Table of density and volume per atom for crystals of three elements

The 20 crystals of three elements below are listed with their density and volume per atom, computed by PBEsol in SIESTA 5.4.2. The column of mean atomic mass is obtained directly from the composition.

```
crystal,structure,density (g/cm³),mean atomic mass (u),volume per atom (Å³)
TaNbBi2,Pc,12.6,173,22.73
Zn3HgTe4,P-43m,6.2,113,30.25
SnPb2S3,P-3m1,6.8,105,25.46
NaAuSe,P4/nmm,7.8,100,21.25
SrSn2As2,R-3m,5.7,95,27.57
Tl3Cu5O4,Cm,8.1,83,17.03
BaMn2As2,I4/mmm,6.1,79,21.50
Cu12Sn3Sb,Pmm2,9.2,78,13.93
CsKS,P4/nmm,3.3,68,34.67
CoNiGe2,Pmc2_1,8.4,66,13.04
HfTiO2,P-6,9.5,65,11.24
Ga2AsP,Pmn2_1,4.7,61,21.78
CsCdF3,cubic perovskite,5.7,60,17.73
Hf3TiO8,Cmmm,9.6,59,10.31
LuAlO3,Imma,8.3,50,9.96
HfNb3O8,Pmmm,6.8,49,11.91
TaCrP8,C2,5.0,48,15.87
NbVC2,P4/mmm,6.9,42,10.10
TiNbC2,R-3m,6.5,41,10.54
NaO3F,P2_13,2.6,18,11.57
```

The table shows a broad positive relation between mean atomic mass and volume per atom: a higher mean atomic mass usually accompanies a larger volume per atom. A deviation: NaAuSe has mean atomic mass 100 u and volume per atom 21.25 Å³, while CsKS has mean atomic mass 68 u and volume per atom 34.67 Å³. Although the mean atomic mass of NaAuSe is higher, its volume per atom is smaller. CsKS has the largest volume per atom in the table, 34.67 Å³. The smallest is that of LuAlO3, 9.96 Å³.